# Table of density, formation energy and mean nearest-neighbour distance for crystals that contain selenium

Calculations with LDA in CP2K 2026.2 give the density, formation energy and mean nearest-neighbour distance listed below for 8 crystals that contain selenium.

```
crystal        structure  density (g/cm³)  formation energy (eV/atom)  mean nearest-neighbour distance (Å)
BiSbTeSeS           P2/m            6.909                      -0.212                                2.811
HgCdSe2              R3m            7.024                      -0.364                                2.621
AlIn7Te2Se3S3       P3m1            5.308                      -0.494                                2.603
ZnHg3Te2SeS           Cm            7.603                      -0.258                                2.544
Cd2SeS            Pmn2_1            5.383                      -0.597                                2.537
TiSe2           P4_2/nmc            5.655                      -0.810                                2.527
ZnCdSeS              R3m            5.238                      -0.687                                2.421
GeAsSe              Pnna            5.250                      -0.127                                2.382
```

As a general tendency, the mean nearest-neighbour distance is larger where the density is higher. One exception concerns ZnHg3Te2SeS and BiSbTeSeS. The density is higher for ZnHg3Te2SeS (7.603 g/cm³) than for BiSbTeSeS (6.909 g/cm³), while the mean nearest-neighbour distance of ZnHg3Te2SeS, at 2.544 Å, is smaller than that of BiSbTeSeS, at 2.811 Å. The tendency is also not followed by TiSe2 relative to AlIn7Te2Se3S3. At 5.655 g/cm³, the density of TiSe2 is higher than that of AlIn7Te2Se3S3 (5.308 g/cm³), whereas the mean nearest-neighbour distance of TiSe2, at 2.527 Å, is smaller than that of AlIn7Te2Se3S3, at 2.603 Å. Of all crystals listed, BiSbTeSeS has the largest mean nearest-neighbour distance (2.811 Å), while GeAsSe has the smallest (2.382 Å).